## Band gaps of crystals of three elements

Calculations with DD-r2SCANH in VASP 6.6.1 gave the band gaps of 10 crystals of three elements shown in the table. Crystal structures were relaxed with r2SCAN+D3(BJ) before these calculations. The mean atomic mass is not a calculated result. It follows from the chemical formula.

| crystal | mean atomic mass (u) | band gap (eV) |
|---|---|---|
| AlGaO3 (Cmc2_1) | 28.94 | 6.62 |
| AgC2N3 (Cmcm) | 28.99 | 5.08 |
| GaInO3 (Cmc2_1) | 46.51 | 4.46 |
| CuC2N3 (Cmcm) | 21.60 | 4.24 |
| AuC2N3 (Cmcm) | 43.84 | 3.94 |
| H2C3S2 (P2_1/c) | 14.60 | 3.10 |
| H4C8N (P-1) | 8.78 | 3.00 |
| Al2SeS (Cm) | 41.25 | 2.70 |
| H2C7S6 (P-1) | 18.56 | 2.70 |
| In2SeS (Cm) | 85.17 | 1.96 |

Mean atomic mass and band gap show no clear relation in this table. Band gap ranges from 1.96 eV for In2SeS to 6.62 eV for AlGaO3.